**Maximum gap near the Fermi level and maximum atomic spin moment, calculated for point defects in crystals that contain silicon**

This table holds calculated maximum gap near the Fermi level and maximum atomic spin moment for 12 point defects in crystals that contain silicon. The method was LDA, and the program was GPAW. Before these calculations, all structures had been relaxed with r2SCAN.

| crystal | crystal structure | defect | max. gap near the Fermi level (eV) | max. spin moment of an atom (μB) |
|---|---|---|---|---|
| TiSiO4 | F-43m | Si vacancy, cell of 23 atoms | 3.469 | 0.52 |
| HfSiSn2O8 | Immm | Sn vacancy, cell of 23 atoms | 1.646 | 0.36 |
| SnSiO4 | Cmmm | Si vacancy, cell of 23 atoms | 2.314 | 0.36 |
| Sc2Si2O7 | C2/m | Sc vacancy, cell of 32 atoms | 4.196 | 0.34 |
| Si3Ge2SnN8 | C2 | Si vacancy (site 2 of 2), cell of 27 atoms | 1.622 | 0.30 |
| Si2SnN4 | Cc | Sn vacancy, cell of 27 atoms | 1.443 | 0.29 |
| Si2GeSnO8 | P1 | B-doped, cell of 24 atoms | 2.622 | 0.28 |
| Si5GeN8 | I-4 | N vacancy (next to 1 Ge and 2 Si), cell of 27 atoms | 1.394 | 0.16 |
| SiO2 | I-42d | Ga-doped, cell of 48 atoms | 6.251 | 0.08 |
| Si3Sn3N8 | C2 | Ga-doped, cell of 28 atoms | 1.226 | 0.06 |
| Ge2SiN4 | I-42d | Ga-doped, cell of 28 atoms | 2.510 | 0.05 |
| SiC | P6_3mc | W-doped, cell of 32 atoms | 1.710 | 0.00 |

Knowing the maximum atomic spin moment of a crystal here says little about its maximum gap near the Fermi level. Maximum atomic spin moment ranges from 0.00 μB for W-doped SiC to 0.52 μB for the Si vacancy in TiSiO4.